**Table of effective electron mass, volume per atom, maximum zone-centre phonon frequency without LO shift and effective hole mass for a set of crystals with the zinc-blende structure**

We ran MS2 calculations in GPAW for 9 crystals with the zinc-blende structure. The table gives the resulting effective electron mass, volume per atom, maximum zone-centre phonon frequency without LO shift and effective hole mass for each of them.

```
crystal	electron mass (mₑ)	volume per atom (Å³)	max. phonon at Γ, no LO shift (cm⁻¹)	hole mass (mₑ)
CdTe	0.082	34.2	138.50	0.190
GaSb	0.025	28.5	227.10	0.062
CdSe	0.087	28.5	163.71	0.216
ZnTe	0.104	27.9	182.03	0.212
SiSn	0.270	27.1	358.75	0.141
GaAs	0.047	23.0	273.68	0.112
ZnSe	0.118	22.6	208.47	0.267
SiGe	0.269	21.4	428.64	0.191
GaP	0.329	20.7	373.86	0.233
```

Crystals with a larger volume per atom mostly have a lower maximum zone-centre phonon frequency without LO shift, though the trend is not strict. Compare SiSn with ZnSe: the volume per atom is larger for SiSn (27.1 Å³ against 22.6 Å³), while the maximum zone-centre phonon frequency without LO shift is higher (358.75 cm⁻¹ against 208.47 cm⁻¹). A clean group trend shows up in GaP 20.7 Å³, GaAs 23.0 Å³, GaSb 28.5 Å³. As one element moves down its group, the volume per atom goes up each time.